The table lists the density and band gap of 13 crystals that contain barium, calculated with N12 in VASP 6.6.1.

```
crystal                    density (g/cm³)  band gap (eV)
Ba2LiRuO6 (Fm-3m)                      6.2            0.0
BaPdS3 (P6_3/mmc)                      5.1            0.2
BaPdTe (I4_1md)                        7.2            0.4
Ba2SO (Pmma)                           5.3            1.5
BaMg2N2 (P-3m1)                        4.6            0.8
BaS2 (Immm)                            3.8            1.2
BaMg2P2 (P-3m1)                        3.5            1.2
BaMg2Sb2 (P-3m1)                       4.5            0.7
BaPdSe3 (P6_3/mmc)                     6.4            0.0
BaGeO3 (cubic perovskite)              7.2            0.0
BaMg2As2 (P-3m1)                       4.3            1.0
BaCu3O4 (Cmmm)                         5.5            0.0
BaZn3O4 (Cmmm)                         5.3            0.6
```

The 3 crystals that contain palladium have a mean band gap of 0.2 eV, the others one of 0.7 eV. A larger band gap tends to go with a lower density. BaPdTe and BaCu3O4 run against this: BaPdTe has the larger band gap (0.4 eV against 0.0 eV), yet its density is higher (7.2 g/cm³ against 5.5 g/cm³). The tendency also fails for Ba2SO and BaMg2Sb2: with 1.5 eV against 0.7 eV, Ba2SO has a larger band gap, while its density of 5.3 g/cm³ is higher than BaMg2Sb2's 4.5 g/cm³.